The table lists mean nearest-neighbour distance, minimum direct gap, formation energy and density for 13 crystals that contain lead, calculated with HSE06 in the unnamed code.

| crystal | structure | mean nearest-neighbour distance (Å) | minimum direct gap (eV) | formation energy (eV/atom) | density (g/cm³) |
|---|---|---|---|---|---|
| BaSrPb2O6 | Imm2 | 2.2386 | 0.9 | -1.68 | 8.09 |
| Ba4PbO5 | I4/m | 2.6930 | 3.5 | -2.22 | 6.81 |
| ScTaPb2O6 | Fm-3m | 2.1677 | 3.6 | -2.40 | 9.13 |
| Ba3Zr2PbO9 | P-3m1 | 2.2668 | 4.8 | -2.85 | 7.00 |
| SiSnPb2P4 | I-4 | 2.4516 | 0.8 | 0.06 | 5.73 |
| SnPb3S4 | C2/m | 2.9400 | 0.5 | -0.51 | 6.91 |
| Nb6PbO16 | Amm2 | 1.9471 | 3.6 | -2.61 | 5.72 |
| SiSnPb2O8 | Immm | 1.9129 | 1.7 | -1.35 | 8.11 |
| SnPb6S7 | R-3m | 2.9684 | 0.7 | -0.54 | 7.16 |
| SiPbAs2 | I-42d | 2.5214 | 0.5 | 0.01 | 6.40 |
| SnPb3Se4 | C2/m | 3.0441 | 0.5 | -0.55 | 7.60 |
| MgCdPb2P4 | I-4 | 2.5668 | 0.7 | -0.07 | 5.27 |
| HgPbSe2 | P-4m2 | 2.7647 | 1.3 | -0.32 | 6.79 |

The mean minimum direct gap is 3.0 eV among the 6 crystals that contain oxygen and 0.7 eV among the rest. The minimum direct gap tends to fall as the formation energy rises, with some exceptions. The comparison between SiSnPb2P4 and SnPb3S4 breaks the pattern. The formation energy is 0.06 eV/atom for SiSnPb2P4 and -0.51 eV/atom for SnPb3S4, but the minimum direct gap of SiSnPb2P4, 0.8 eV, is larger than the 0.5 eV found for SnPb3S4. HgPbSe2 against SnPb3Se4 breaks the tendency too. The formation energy of HgPbSe2 is higher (-0.32 eV/atom vs. -0.55 eV/atom), but its minimum direct gap, 1.3 eV, is larger than the 0.5 eV of SnPb3Se4.